The following table summarises elastic constant C12, mean nearest-neighbour distance and density for 12 crystals of space group P-3m1. The values were computed in MACE at the MACE-MPA-0+D3(BJ) level. These results do not show that every crystal listed can be made. Some of them exist only on paper.

```
crystal      C12 (GPa)  mean nearest-neighbour distance (Å)  density (g/cm³)
Ba2Ti3PbO9         111                               2.1560              6.7
GeSn4Se10           30                               2.6940              5.9
SiSn4Se10           33                               2.6719              5.8
ZrPtS4              46                               2.4767              5.8
LaSc2N3             91                               2.3323              5.7
Al2GaInO6          167                               1.9198              5.4
BaHfSb2O8           81                               1.9769              5.3
Al2CdSiO6          141                               1.8444              4.5
Mg2Al2Te2S3         34                               2.4229              3.5
CaMg2As2            44                               2.7131              3.5
SrCa2S3             30                               2.8639              3.1
Mg3H4O5             65                               1.3456              2.6
```

Among the 5 crystals that contain oxygen, the elastic constant C12 averages 113 GPa, against 44 GPa among the others. A higher elastic constant C12 mostly goes with a smaller mean nearest-neighbour distance. An exception is seen for Ba2Ti3PbO9 and Mg3H4O5: Ba2Ti3PbO9 has the higher elastic constant C12 of the two (111 GPa against 65 GPa), yet its mean nearest-neighbour distance is larger (2.1560 Å against 1.3456 Å).